Calculations with PET-OMAD-S, carried out in UPET, yielded the lattice parameter c, longitudinal speed of sound and lattice parameter b of the 11 crystals of space group F222 shown in the table.

| crystal | c (Å) | longitudinal speed of sound (km/s) | b (Å) |
|---|---|---|---|
| CdHgP4 | 10.828 | 3.8 | 10.8369 |
| ScTaIn2As2 | 9.327 | 4.5 | 9.0810 |
| ScTaCd2As2 | 9.298 | 4.2 | 8.9377 |
| ScTaAl2As2 | 9.029 | 5.5 | 8.7289 |
| TiNbGe4 | 8.805 | 5.8 | 8.5725 |
| HfNbSi4 | 8.764 | 6.4 | 8.4001 |
| HfTaSi4 | 8.743 | 5.9 | 8.3906 |
| TiNbSi2Ge2 | 8.671 | 6.6 | 8.4396 |
| TiTaSi2Ge2 | 8.640 | 6.0 | 8.4354 |
| TiNbSi4 | 8.575 | 7.7 | 8.2591 |
| TiVSi2Ge2 | 8.521 | 6.9 | 8.2477 |

The highest longitudinal speed of sound in the table is found for TiNbSi4 (7.7 km/s), the lowest for CdHgP4 (3.8 km/s). A higher longitudinal speed of sound is in general accompanied by a smaller lattice parameter c. An exception is formed by ScTaIn2As2 and ScTaCd2As2: ScTaIn2As2 has the higher longitudinal speed of sound (4.5 km/s against 4.2 km/s), yet its lattice parameter c is larger (9.327 Å against 9.298 Å).